**Bulk modulus and band gap for crystals that contain fluorine**

Unnamed-code calculations with r2SCAN+D3(BJ) gave the bulk modulus and band gap of the 10 crystals that contain fluorine tabulated below.

```
crystal       structure  bulk modulus (GPa)  band gap (eV)
PH2SeC8F3           P-1               12.84          1.511
PH2C8OF3            P-1               13.46          1.551
PH2C8SF3            P-1               13.60          1.586
AsNF2            Cmc2_1               15.98          3.824
PNF2             Cmc2_1               16.40          6.590
AsPN2F4              Cm               16.43          4.816
HgH4C3NF2           P-1               28.10          2.773
CuH12C4N20F2       P4nc               28.71          1.626
K2MgZnF6          Fm-3m               83.51          6.612
SrCa2F6          I4/mmm               85.92          7.771
```

Where the band gap is larger, the bulk modulus is mostly higher as well. The tendency fails for PNF2 compared with CuH12C4N20F2: band gap 6.590 eV against 1.626 eV, yet bulk modulus 16.40 GPa against 28.71 GPa, so its bulk modulus is lower despite its larger band gap. PNF2 and K2MgZnF6 are close in band gap, at 6.590 eV and 6.612 eV, yet far apart in bulk modulus, at 16.40 GPa and 83.51 GPa. Crystals that contain phosphorus (5 in the table) average 14.55 GPa in bulk modulus, the remaining ones 48.44 GPa.

Some of these crystals exist only on paper, and calculations of this kind do not show whether all of them can be made.